## Calculated volume per atom and density for crystals of space group P-3m1

In this experiment 13 crystals of space group P-3m1 were calculated with PBE in VASP, and their volume per atom and density are set out below. The column of mean atomic mass derives from the formula alone, not from the calculations.

```
crystal     volume per atom (Å³)  density (g/cm³)  mean atomic mass (u)
Ta3N                        14.9             15.5                139.21
Hf36N                       21.9             13.2                174.04
Hf7S                        21.5             12.4                160.19
ZrTa2C2                     13.7             11.5                 95.43
YHf2O2                      14.9             10.7                 95.58
Zn7O                        14.4              6.8                 59.21
Ge2Sb2O                     20.4              6.6                 80.96
MgZn2TeSe2                  21.9              5.6                 73.43
Sn3Cl2                      37.8              3.8                 85.41
Na2Pd                       22.7              3.7                 50.80
Ca3Zr2N                     24.2              3.6                 52.78
Sc2Si3                      19.3              3.0                 34.83
B2C                          6.3              3.0                 11.21
```

- The mean atomic mass and the density broadly go together: crystals whose mean atomic mass is higher mostly have a higher density.
- An exception is Sn3Cl2: its mean atomic mass is higher than that of Zn7O (85.41 u against 59.21 u), yet its density is lower (3.8 g/cm³ against 6.8 g/cm³).
- The lower density of Sn3Cl2 compared with Zn7O, despite its heavier atoms, is explained by the volume per atom: 37.8 Å³ for Sn3Cl2 against 14.4 Å³ for Zn7O.
- The 3 crystals that contain hafnium have a mean density of 12.1 g/cm³, the remainder one of 6.3 g/cm³.

It is usual for PBE to give slightly larger volumes than measurement, and correspondingly slightly lower densities.